The density and bulk modulus of 11 crystals of space group Immm are shown below. They were computed with the unnamed code at the r2SCAN level.

| crystal | density (g/cm³) | bulk modulus (GPa) |
|---|---|---|
| Mg2SnS3 | 3.600 | 69.2 |
| Li2NiO2 | 3.774 | 109.3 |
| Sc3Al2N5 | 4.223 | 230.6 |
| Li2Ag2SO | 4.482 | 51.3 |
| La5As4P | 5.783 | 70.8 |
| HfVSn2O8 | 7.056 | 221.3 |
| AlIn2N3 | 7.345 | 206.6 |
| Hf3TiO8 | 8.191 | 227.1 |
| VNi2 | 8.394 | 234.7 |
| PdW2B2 | 14.557 | 311.1 |
| VPt2 | 16.951 | 269.4 |

- Among these crystals, the bulk modulus is highest for PdW2B2 and lowest for Li2Ag2SO. The values are 311.1 GPa and 51.3 GPa.
- The density and the bulk modulus tend to rise together. A higher density usually goes with a higher bulk modulus.
- The tendency does not hold for AlIn2N3 and Sc3Al2N5. The density of AlIn2N3 is higher: 7.345 g/cm³ against 4.223 g/cm³. But its bulk modulus is lower: 206.6 GPa against 230.6 GPa.
- Averaged over the 3 crystals that contain vanadium, the bulk modulus is 241.8 GPa. Averaged over the others, it is 159.5 GPa.